For 9 films with (110) faces that contain bismuth, the ionisation energy and mean nearest-neighbour distance below were calculated with PBEsol in GPAW.

| crystal | crystal structure | film | ionisation energy (eV) | mean nearest-neighbour distance (Å) |
|---|---|---|---|---|
| CsNa2Bi(110) | Heusler | 5.7 Å | 2.147 | 3.276 |
| Na3Bi(110) | Fm-3m | 5.4 Å | 2.977 | 3.136 |
| Ca2AuBi(110) | Heusler | 5.3 Å | 3.243 | 3.028 |
| GaBi(110) | zinc blende | 9.0 Å | 4.090 | 2.730 |
| InBi(110) | zinc blende | 11.8 Å | 4.127 | 2.891 |
| KBiS2(110) | P4/mmm | 17.8 Å | 4.312 | 2.738 |
| Ga2BiSb(110) | – | 9 Å, Sb at the surface | 4.455 | 2.682 |
| NbBiTe4(110) | Imma | 5.7 Å | 4.635 | 2.701 |
| TaBiO4(110) | I4_1/amd | 5.3 Å | 7.486 | 1.911 |

Crystals with a larger mean nearest-neighbour distance mostly have a lower ionisation energy. Compare InBi(110) and GaBi(110): the mean nearest-neighbour distance is 2.891 Å against 2.730 Å, the ionisation energy 4.127 eV against 4.090 eV, so InBi(110) combines a larger mean nearest-neighbour distance with an ionisation energy that is higher. The ionisation energy ranges from 2.147 eV for CsNa2Bi(110) to 7.486 eV for TaBiO4(110).